The numbers below are calculated, not measured: band gaps for 6 crystals that contain carbon, obtained with G0W0@PBE in ABINIT. Before these calculations, the structures had been relaxed with a different method, LDA. The mean atomic mass is listed for reference. It is fixed by the composition, not computed.

```
crystal            band gap (eV)  mean atomic mass (u)
CO2 (Fd-3m)                  6.5                    15
SiCO4 (Cmmm)                 3.8                    17
Al2CS (P3m1)                 2.4                    25
SiC (zinc blende)            2.2                    20
Ga2CS (P3m1)                 1.9                    46
Y3C2Br (P-3m1)               0.3                    62
```

Looking down the columns, crystals with a higher mean atomic mass usually show a smaller band gap. Compare Al2CS with SiC. Although Al2CS has the higher mean atomic mass, 25 u against 20 u, its band gap of 2.4 eV is larger than that of SiC, 2.2 eV. In this set, CO2 has the largest band gap, 6.5 eV, and Y3C2Br the smallest, 0.3 eV.